## Point defects in crystals that contain platinum: defect formation energy and density of states near the Fermi level

VASP was used with PBE to calculate defect formation energy and density of states near the Fermi level. The calculations cover 10 point defects in crystals that contain platinum. The table below gives the results.

| crystal | crystal structure | defect | defect formation energy (eV) | DOS within 0.4 eV of the Fermi level (states/eV per atom) |
|---|---|---|---|---|
| ScTaFe3Pt3 | P-4m2 | Fe vacancy (next to 4 Fe, 4 Pt and 4 Ta), −1% biaxial strain in the (001) plane, cell of 31 atoms | 1.62 | 0.678 |
| CuPt | P4/mmm | H interstitial, cell of 25 atoms | 0.43 | 0.693 |
| Y2ZnPt | P4/mmm | O interstitial, cell of 33 atoms | −4.08 | 0.595 |
| Pt2Si3 | P6_3/mmc | Si vacancy (4-fold site), cell of 29 atoms | 0.74 | 0.310 |
| Be12Pt | I4/mmm | Be vacancy (site 1 of 3), cell of 51 atoms | 0.07 | 0.147 |
| HfPtBi | I4mm | Pt-on-Bi antisite, cell of 27 atoms | −0.92 | 0.434 |
| AlPt | P2_13 | N interstitial, cell of 33 atoms | 2.67 | 0.205 |
| PtRh | P4/mmm | Pt-on-Rh antisite, cell of 32 atoms | 0.06 | 1.647 |
| PtSn | NiAs type | O interstitial, cell of 33 atoms | 0.06 | 0.375 |
| FePt | P4/mmm | B interstitial, +1.6% biaxial strain in the (001) plane, cell of 33 atoms | 0.59 | 0.779 |

The defect formation energy does not follow the density of states near the Fermi level in any clear way here. Of all crystals in the table, the Pt-on-Rh antisite in PtRh has the highest density of states near the Fermi level, with 1.647 states/eV per atom. The Be vacancy in Be12Pt has the lowest, with 0.147 states/eV per atom. Defect energies are given for atoms exchanged with the pure elements. The defects carry no charge.